# Computed formation energy, band gap and effective hole mass of selected crystals of space group P1

For 17 crystals of space group P1, the table lists formation energy, band gap and effective hole mass as calculated at the PBEsol level in VASP. The band gaps here come from PBEsol, which usually gives values below the measured ones. These results say nothing about whether each crystal can actually be made. Some of them exist only on paper.

```
crystal          formation energy (eV/atom)  band gap (eV)  hole mass (mₑ)
Ge2Sn2TeSeS2                          -0.28          0.322            0.81
AlGa2In2As5                           -0.28          0.360            0.07
ZnCd3HgTe5                            -0.33          0.391            0.10
Al4In6SbAs8P                          -0.26          0.405            0.09
Y2Sc2InN5                             -1.51          0.698            0.87
GaIn3S6                               -0.57          1.122            0.64
AlGa2As2P                             -0.38          1.189            0.17
Al2GaAs2P                             -0.42          1.273            0.22
Al3GaTeSeS2                           -0.56          1.534            0.88
GeSeS                                 -0.28          1.712            0.49
Li4Al2Ga2Te5Se3                       -0.75          1.851            0.42
YAl2Ga2InN6                           -0.97          1.887            1.30
Mg7Zn2CdSe4S6                         -1.13          2.057            0.77
Ta2SbAsO8                             -2.22          2.347            1.11
Sc3AlGa4O12                           -2.68          3.081            4.28
HfSiCO6                               -2.45          4.657            2.57
NaCa2LiSi2H2O8                        -2.55          4.747            2.03
```

On the whole, the formation energy falls as the effective hole mass rises, though not for every pair. Ge2Sn2TeSeS2 and Al2GaAs2P go against this: Ge2Sn2TeSeS2 has the larger effective hole mass of the two (0.81 mₑ against 0.22 mₑ), yet its formation energy is higher (-0.28 eV/atom against -0.42 eV/atom). At the top end of effective hole mass is Sc3AlGa4O12 with 4.28 mₑ. At the bottom end is AlGa2In2As5 with 0.07 mₑ.